We start with 9 crystals of space group P4/mmm. Their elastic constant C13, elastic constant C33 and density were calculated with PBEsol in VASP, and the table shows the results.

```
crystal,C13 (GPa),C33 (GPa),density (g/cm³)
Al2Pt,125.0,171.7,7.9
Cd3SnTe4,27.3,113.7,7.2
TaCo6W,211.7,448.1,13.1
K2PtBr4,6.5,19.8,4.2
Al4CuPt,93.5,176.8,6.1
TiMoCN,128.0,748.6,7.2
LuAlN2,107.6,419.1,8.6
Ti2Al5W,82.6,209.6,5.6
CdPd,128.2,165.1,11.0
```

The density ranges from 4.2 g/cm³ for K2PtBr4 up to 13.1 g/cm³ for TaCo6W. The elastic constant C13 follows the density fairly well here. In most pairs of crystals, the one with the higher density also has the higher elastic constant C13. Not every pair follows this pattern. Compare LuAlN2 and TiMoCN: LuAlN2 has the higher density, 8.6 g/cm³ to 7.2 g/cm³, and still its elastic constant C13, 107.6 GPa, is lower than the 128.0 GPa of TiMoCN.